### Comparing maximum gap near the Fermi level, outward shift of the neighbours and maximum shift of a host atom across point defects in crystals that contain arsenic

The table lists 6 point defects in crystals that contain arsenic together with their maximum gap near the Fermi level, outward shift of the neighbours and maximum shift of a host atom. All values were calculated with PBE in VASP 6.6.1.

```
crystal      crystal structure                                                                         defect  max. gap near the Fermi level (eV)  mean outward shift of neighbours (Å)  max. shift of a host atom (Å)
Al3SbAs2                  Imm2                    As-on-Al antisite (next to 2 As and 2 Sb), cell of 30 atoms                                 0.4                                  0.12                           0.18
AlInSbAs                   R3m  As-on-In antisite, −1.2% biaxial strain in the (0001) plane, cell of 28 atoms                                 0.6                                 -0.02                           0.03
Al4GaSb2As3                R3m                              As-on-Al antisite (site 2 of 4), cell of 30 atoms                                 0.6                                  0.13                           0.16
Al2GaAs3                  P3m1                              Ga-on-Al antisite (site 3 of 4), cell of 36 atoms                                 0.9                                  0.01                           0.01
YZnAsO                  P4/nmm                                             Y-on-Zn antisite, cell of 32 atoms                                 1.0                                  0.13                           0.20
Al8As5P3                    Cm                               As-on-P antisite (site 2 of 3), cell of 32 atoms                                 1.4                                  0.06                           0.07
```

The maximum shift of a host atom is largest for the Y-on-Zn antisite in YZnAsO (0.20 Å) and smallest for the Ga-on-Al antisite in Al2GaAs3 (0.01 Å). For most crystals here, the outward shift of the neighbours and the maximum shift of a host atom change in the same direction. A larger outward shift of the neighbours usually comes with a larger maximum shift of a host atom. The As-on-Al antisite in Al4GaSb2As3 and the As-on-Al antisite in Al3SbAs2 go against this tendency. The As-on-Al antisite in Al4GaSb2As3 has the larger outward shift of the neighbours of the two (0.13 Å and 0.12 Å), but its maximum shift of a host atom of 0.16 Å is smaller than that of the As-on-Al antisite in Al3SbAs2, which is 0.18 Å.